**Longitudinal speed of sound and elastic constant C11 for a set of crystals of three elements**

Here are 18 crystals of three elements with their longitudinal speed of sound and elastic constant C11. None of these numbers were measured. They come from PET-OMat-S calculations run in UPET 0.3.1.

<table>
<tr><th>crystal</th><th>structure</th><th>longitudinal speed of sound (km/s)</th><th>C11 (GPa)</th></tr>
<tr><td>TiMoN2</td><td>R-3m</td><td>7.8</td><td>435</td></tr>
<tr><td>TaNbCo4</td><td>R-3m</td><td>5.7</td><td>371</td></tr>
<tr><td>Ta2Si3C5</td><td>R3m</td><td>6.9</td><td>369</td></tr>
<tr><td>ScAlAs2</td><td>P4/mmm</td><td>5.5</td><td>144</td></tr>
<tr><td>FeCo2Ni</td><td>I4/mmm</td><td>5.7</td><td>233</td></tr>
<tr><td>Pb3SeS2</td><td>P-3m1</td><td>3.3</td><td>79</td></tr>
<tr><td>ZrHf5N6</td><td>P-3m1</td><td>5.8</td><td>420</td></tr>
<tr><td>Sc3PbC</td><td>Pm-3m</td><td>5.6</td><td>209</td></tr>
<tr><td>Pb5TeS4</td><td>R-3m</td><td>3.3</td><td>79</td></tr>
<tr><td>LaPd2As2</td><td>P4/mmm</td><td>3.9</td><td>150</td></tr>
<tr><td>Ta4VC5</td><td>R-3m</td><td>6.6</td><td>538</td></tr>
<tr><td>TiNbC</td><td>P3m1</td><td>6.3</td><td>337</td></tr>
<tr><td>CuAgIr</td><td>P3m1</td><td>4.4</td><td>322</td></tr>
<tr><td>VWN2</td><td>P3m1</td><td>7.6</td><td>638</td></tr>
<tr><td>AlCuRu</td><td>I4mm</td><td>5.4</td><td>183</td></tr>
<tr><td>V2WMo</td><td>Heusler</td><td>5.2</td><td>345</td></tr>
<tr><td>NiCu2Ag</td><td>P-3m1</td><td>4.6</td><td>211</td></tr>
<tr><td>RbCdBr3</td><td>cubic perovskite</td><td>3.0</td><td>44</td></tr>
</table>

Crystals with a higher elastic constant C11 mostly have a higher longitudinal speed of sound as well. The rule is not strict, though. CuAgIr and ScAlAs2 go against the trend. The elastic constant C11 is 322 GPa for CuAgIr and 144 GPa for ScAlAs2. But the longitudinal speed of sound is 4.4 km/s for CuAgIr and 5.5 km/s for ScAlAs2, so it is lower for CuAgIr. Split the table in two. The 3 crystals that contain vanadium average 507 GPa in elastic constant C11, the rest 239 GPa. At the top for elastic constant C11 stands VWN2, with 638 GPa. At the bottom stands RbCdBr3, with 44 GPa.